# Computed band gap, ionisation energy and electron affinity of films with (11-20) faces

The values of band gap, ionisation energy and electron affinity shown here for 9 films with (11-20) faces come from BLYP calculations carried out in SIESTA 5.4.2. Before these calculations, all structures had been relaxed using PBEsol.

\begin{tabular}{lrrrrr}
\hline
crystal & crystal structure & film & band gap (eV) & ionisation energy (eV) & electron affinity (eV) \\
\hline
ScAlN2(11-20) & R-3m & 7.6 Å & 0.7 & 3.229 & 2.50 \\
ZnTe(11-20) & wurtzite & 4.3 Å & 3.2 & 5.225 & 2.07 \\
Y3Al3S2O7(11-20) & – & 8 Å, S at the surface & 3.1 & 7.031 & 3.93 \\
MgCdSeS(11-20) & P3m1 & 6.3 Å & 2.6 & 5.888 & 3.27 \\
Ga3SbAsP(11-20) & P3m1 & 6.1 Å & 0.3 & 4.573 & 4.25 \\
SnGeSiC(11-20) & R3m & 7.5 Å & 0.2 & 4.121 & 3.93 \\
ScInO3(11-20) & R3c & 10.8 Å & 2.1 & 6.236 & 4.09 \\
GaInAs2(11-20) & P3m1 & 10.3 Å & 1.0 & 4.683 & 3.71 \\
GaAlAs2(11-20) & R3m & 16.0 Å & 1.1 & 4.812 & 3.67 \\
\hline
\end{tabular}

Of all the entries, Y3Al3S2O7(11-20) comes out with the highest ionisation energy (7.031 eV) and ScAlN2(11-20) with the lowest ionisation energy (3.229 eV). There is a general tendency here: where the band gap is larger, the ionisation energy is usually higher as well. This does not hold for ZnTe(11-20) and ScInO3(11-20). The band gap of ZnTe(11-20) is larger (3.2 eV against 2.1 eV), but its ionisation energy of 5.225 eV is lower than the 6.236 eV of ScInO3(11-20).